**Transverse speed of sound, lattice parameter b and lattice parameter a of crystals of space group Aem2 that contain selenium**

All of the numbers in the following table come from calculations with PET-OMat-S, run in UPET. They give the transverse speed of sound, lattice parameter b and lattice parameter a of 9 crystals of space group Aem2 that contain selenium.

| crystal | transverse speed of sound (km/s) | b (Å) | a (Å) |
|---|---|---|---|
| GaCuSiSe4 | 2.105 | 8.067 | 8.0447 |
| BeCu2SnSe4 | 2.043 | 7.946 | 7.9974 |
| TiZnCu2Se2S2 | 1.900 | 7.910 | 7.7145 |
| In2CuAgSe4 | 1.705 | 8.484 | 8.4820 |
| CuAgHgGeSe4 | 1.611 | 8.525 | 8.3320 |
| ZrZnCu2Se4 | 1.522 | 8.222 | 7.9941 |
| CdAg2SnSe4 | 1.478 | 8.783 | 8.6916 |
| Ag2HgGeTe3Se | 1.444 | 9.027 | 8.9485 |
| CdAg2SnTe2Se2 | 1.397 | 9.146 | 8.9976 |

Reading down the column, we find that the lattice parameter a is largest for CdAg2SnTe2Se2, at 8.9976 Å, and smallest for TiZnCu2Se2S2, at 7.7145 Å. As a rule of thumb for this table, a larger lattice parameter a mostly comes with a larger lattice parameter b, even if not every pair of crystals follows it. Not every pair follows the trend, however. GaCuSiSe4 has a larger lattice parameter a than ZrZnCu2Se4, with 8.0447 Å compared with 7.9941 Å, but its lattice parameter b of 8.067 Å is smaller than the 8.222 Å of ZrZnCu2Se4. It can also help to split the table into groups. The 6 crystals that contain copper have a mean lattice parameter a of 8.0941 Å, while the rest have a mean of 8.8792 Å.